For 14 crystals of space group Pm that contain sulfur, the formation energy and band gap were computed at the PBEsol level with GPAW 26.7.0. The results are collected in the table. The mean atomic mass is not a result of the calculations but follows directly from the formula.

| crystal | formation energy (eV/atom) | band gap (eV) | mean atomic mass (u) |
|---|---|---|---|
| BaPb3S4O12 | -1.566 | 3.681 | 54 |
| Y4S3O3 | -2.875 | 2.161 | 50 |
| Lu4S3O3 | -2.769 | 2.059 | 84 |
| LuY3S3O3 | -2.842 | 1.963 | 59 |
| MgZn3SeS3 | -0.919 | 1.946 | 49 |
| Mg2ZnCdS2O2 | -1.450 | 1.223 | 40 |
| Zn6Te3Se2S | -0.532 | 0.905 | 80 |
| Zn2Cd2Se3S | -0.623 | 0.859 | 78 |
| Zn6TeSe3S2 | -0.650 | 0.754 | 68 |
| MgCd7Te2Se2S4 | -0.611 | 0.312 | 85 |
| ZnCd2HgSe3S | -0.515 | 0.225 | 95 |
| Sn4Te2Se3S3 | -0.310 | 0.000 | 89 |
| TaVS5 | -0.556 | 0.000 | 56 |
| Fe2Te3S | -0.295 | 0.000 | 88 |

Although LuY3S3O3 and MgZn3SeS3 have almost equal band gaps, 1.963 eV and 1.946 eV, their formation energies are clearly different, at -2.842 eV/atom and -0.919 eV/atom. Crystals with a larger band gap tend to have a lower formation energy. Against this trend, the formation energy of BaPb3S4O12 (-1.566 eV/atom) is higher than that of LuY3S3O3 (-2.842 eV/atom), even though the band gap of BaPb3S4O12 (3.681 eV) is larger than that of LuY3S3O3 (1.963 eV). The 5 crystals that contain oxygen have a mean band gap of 2.217 eV, the others one of 0.556 eV.